The following 14 films with (001) faces were calculated with PBEsol in ABINIT 10.8.3, and the table gives their surface energy and minimum direct gap.

```
crystal	crystal structure	film	surface energy (J/m²)	minimum direct gap (eV)
LiGaO2(001)	P4_12_12	9.6 Å	1.44	2.70
BaTiAg2Se4(001)	I222	8.4 Å	0.25	1.21
LiF(001)	rock salt	16.0 Å	0.36	7.09
Sc4InN5(001)	I4/m	6.8 Å	1.24	1.15
LiAlO2(001)	P4_12_12	9.4 Å	1.71	3.80
SiGeO4(001)	P2_1	21.1 Å	1.58	2.88
BaH2(001)	Pnma	3.9 Å	0.50	2.55
ZrHfO4(001)	P2_1/c	10.7 Å	1.46	3.58
BaO(001)	rock salt	16.8 Å	0.37	2.10
ScInN2(001)	I4_1/amd	9.1 Å	1.09	0.83
AlPO4(001)	P2_1	4.5 Å	0.47	5.70
AlN(001)	rock salt	4.0 Å	1.57	3.10
LiI(001)	rock salt	8.9 Å	0.13	4.35
CsSrBr3(001)	Pnma	8.1 Å	0.21	4.17
```

- LiAlO2(001) has the highest surface energy in this set (1.71 J/m²). The lowest value is that of LiI(001) (0.13 J/m²).
- In these data the minimum direct gap is not a useful indicator of the surface energy.
- Averaged over the 3 crystals that contain barium, the surface energy is 0.37 J/m², against 1.02 J/m² for the remaining crystals.